**Results for films with (010) faces that contain silicon: surface energy and mean nearest-neighbour distance**

Calculations with SevenNet-l3i5, performed in SevenNet, provide the surface energy and mean nearest-neighbour distance of the 7 films with (010) faces that contain silicon tabulated below.

| crystal | crystal structure | film | surface energy (J/m²) | mean nearest-neighbour distance (Å) |
|---|---|---|---|---|
| Ba2Si3Ge(010) | Imm2 | 4.7 Å | 0.4 | 2.6768 |
| TiSi(010) | Cmmm | 10.5 Å | 1.2 | 2.6367 |
| TaWSi3Ge(010) | Amm2 | 4.6 Å | 1.1 | 2.5876 |
| YVSi2(010) | Pmc2_1 | 5.4 Å | 1.3 | 2.5546 |
| ZrPtSi(010) | Pnma | 3.9 Å | 1.8 | 2.5517 |
| Pt2Si(010) | Pnma | 7.3 Å | 1.3 | 2.4185 |
| Ni2SiGe(010) | P2_1/m | 6.8 Å | 1.4 | 2.2868 |

- The mean nearest-neighbour distance and the surface energy show a broad tendency to run in opposite directions. Crystals with a larger mean nearest-neighbour distance mostly have a lower surface energy.
- Against this tendency, TiSi(010) has a larger mean nearest-neighbour distance than TaWSi3Ge(010) (2.6367 Å and 2.5876 Å) but a higher surface energy (1.2 J/m² and 1.1 J/m²).
- The crystals ZrPtSi(010) and Ba2Si3Ge(010) mark the two ends of the range in surface energy, with 1.8 J/m² and 0.4 J/m², respectively.